We calculated Poisson's ratio, shear modulus and longitudinal speed of sound for 6 crystals of four elements with SevenNet-l3i5, using SevenNet, and put the results in the table below. The mean atomic mass is fixed by the formula alone and isn't an output of the calculations.

<table>
<tr><th>crystal</th><th>Poisson's ratio</th><th>mean atomic mass (u)</th><th>shear modulus (GPa)</th><th>longitudinal speed of sound (km/s)</th></tr>
<tr><td>Ba2TiRuO6 (Fm-3m)</td><td>0.274</td><td>51.96</td><td>84.5</td><td>6.45</td></tr>
<tr><td>Ba2NbRuO6 (P4/mmm)</td><td>0.297</td><td>56.46</td><td>74.3</td><td>6.17</td></tr>
<tr><td>ScVSi2S2 (P4mm)</td><td>0.303</td><td>36.03</td><td>42.6</td><td>6.38</td></tr>
<tr><td>Ba3Nb2PbO9 (P-3m1)</td><td>0.330</td><td>63.27</td><td>37.3</td><td>4.83</td></tr>
<tr><td>MnCoCu3Pd3 (Pmm2)</td><td>0.357</td><td>77.97</td><td>44.0</td><td>4.57</td></tr>
<tr><td>Mg2Se3C2O3 (C2)</td><td>0.358</td><td>35.75</td><td>8.3</td><td>3.58</td></tr>
</table>

Longitudinal speed of sound and Poisson's ratio mostly pull in opposite directions in this table. One exception is ScVSi2S2 against Ba2NbRuO6: ScVSi2S2 has the higher longitudinal speed of sound (6.38 km/s versus 6.17 km/s), but its Poisson's ratio is higher, 0.303 versus 0.297. Of all the crystals listed, Mg2Se3C2O3 comes out with the highest Poisson's ratio, 0.358, while Ba2TiRuO6 has the lowest, 0.274. Averaged over the 3 crystals that contain barium, Poisson's ratio comes to 0.300. For all the others it's 0.339.